The table below lists minimum direct gap, ionisation energy and electron affinity for 6 films with (11-20) faces, all calculated at the r2SCAN level with the unnamed plane-wave code.

```
crystal         crystal structure             film  minimum direct gap (eV)  ionisation energy (eV)  electron affinity (eV)
NaBiS2(11-20)                R-3m            4.1 Å                    2.867                   5.072                     2.4
ZnCdSe2(11-20)               P3m1           10.3 Å                    2.026                   5.987                     4.0
GaAlN2(11-20)                 R3m            4.7 Å                    1.803                   5.495                     3.7
Si2GeSn(11-20)                R3m  6.2 Å, H-capped                    1.718                   4.859                     3.1
Mg2ZnO3(11-20)              P-3m1            4.5 Å                    1.006                   4.428                     3.4
ZnTe(11-20)                P6_422            7.1 Å                    0.888                   4.943                     4.1
```

At 2.867 eV, the minimum direct gap of NaBiS2(11-20) is the largest in the set, while ZnTe(11-20) comes lowest with 0.888 eV. Crystals with a higher ionisation energy mostly have a larger minimum direct gap as well, though not in every case. Against this trend, ZnCdSe2(11-20) has a higher ionisation energy than NaBiS2(11-20) (5.987 eV and 5.072 eV), but its minimum direct gap of 2.026 eV is smaller than the 2.867 eV of NaBiS2(11-20). For the rest of the table the mean minimum direct gap is 2.129 eV, whereas the 3 crystals that contain zinc average 1.307 eV.